Each of the 11 films that contain indium in the table has its minimum direct gap and surface energy from a calculation with LDA, run in VASP 6.6.1.

```
crystal           crystal structure    film  minimum direct gap (eV)  surface energy (J/m²)
In4As3N(11-20)                  R3m  10.2 Å                    0.353                  0.405
Al2InBSb4(11-20)                R3m  10.5 Å                    0.473                  0.468
Ga2InSb3(100)                 I-4m2   4.4 Å                    0.664                  0.515
InCuPI(11-20)                   R3m   6.2 Å                    0.704                  0.541
ScInCu2O4(010)                 C2/m   8.1 Å                    0.849                  1.181
GaInSb2(11-20)                 P3m1   6.6 Å                    0.873                  0.513
InTlSe2(101)                 I4/mcm   7.6 Å                    1.349                  0.571
Al2Ga2InP5(100)                Imm2   7.8 Å                    1.489                  0.966
MgGaInO4(11-20)                 R3m   5.0 Å                    1.631                  1.462
AlGa2In2As5(010)                 Cm   4.1 Å                    1.680                  0.616
ScInO3(11-20)                   R3c   5.4 Å                    2.172                  1.431
```

There is a tendency for the surface energy to be higher in crystals whose minimum direct gap is larger. GaInSb2(11-20) and InCuPI(11-20) go against the tendency. With 0.873 eV against 0.704 eV, the minimum direct gap of GaInSb2(11-20) is larger, while its surface energy, 0.513 J/m², is lower than that of InCuPI(11-20), 0.541 J/m². The trend also fails for InTlSe2(101) relative to ScInCu2O4(010). Although its minimum direct gap is larger (1.349 eV versus 0.849 eV), InTlSe2(101) has a surface energy of 0.571 J/m², which is lower than the 1.181 J/m² of ScInCu2O4(010). The highest surface energy belongs to MgGaInO4(11-20) (1.462 J/m²), the lowest surface energy to In4As3N(11-20) (0.405 J/m²). For the surface energy, the mean is 1.358 J/m² over the 3 crystals that contain oxygen and 0.574 J/m² over all others.